### Formation energy and mean nearest-neighbour distance in crystals of space group Cmcm, calculated values

The table holds 13 crystals of space group Cmcm. It lists their formation energy and mean nearest-neighbour distance. VASP was used to compute these with PBEsol. The mean atomic mass does not come from the calculations. The formula fixes it.

| crystal | formation energy (eV/atom) | mean atomic mass (u) | mean nearest-neighbour distance (Å) |
|---|---|---|---|
| NaMg2 | 0.0938 | 23.9 | 3.18 |
| Hg2PbP2 | 0.0837 | 134.1 | 2.57 |
| WS3 | -0.0368 | 70.0 | 2.20 |
| VTe | -0.2019 | 89.3 | 2.76 |
| Ti3TaZn2Si2 | -0.4111 | 63.9 | 2.63 |
| SnPb2Se3 | -0.5001 | 128.3 | 2.99 |
| Pt3SiGe | -0.5857 | 137.2 | 2.49 |
| CdAgAsO4 | -1.0333 | 51.3 | 1.87 |
| NaCoCl3 | -1.0341 | 37.7 | 2.48 |
| Ta3N5 | -1.1735 | 76.6 | 2.00 |
| NdCN2F | -1.6515 | 40.7 | 1.69 |
| BaCuO2 | -1.7533 | 58.2 | 2.06 |
| YBiSeO2 | -2.0971 | 81.8 | 2.44 |

The formation energy ranges from -2.0971 eV/atom to 0.0938 eV/atom. The low end is YBiSeO2. The high end is NaMg2. Crystals with a larger mean nearest-neighbour distance mostly have a higher formation energy as well. This is a tendency, not a strict rule. Compare YBiSeO2 with CdAgAsO4. The mean nearest-neighbour distance is larger for YBiSeO2, at 2.44 Å against 1.87 Å. The formation energy of YBiSeO2, -2.0971 eV/atom, is nevertheless lower than that of CdAgAsO4, -1.0333 eV/atom. Split the table by whether the crystals contain oxygen. The 3 that do have a mean formation energy of -1.6279 eV/atom. The rest have -0.5417 eV/atom.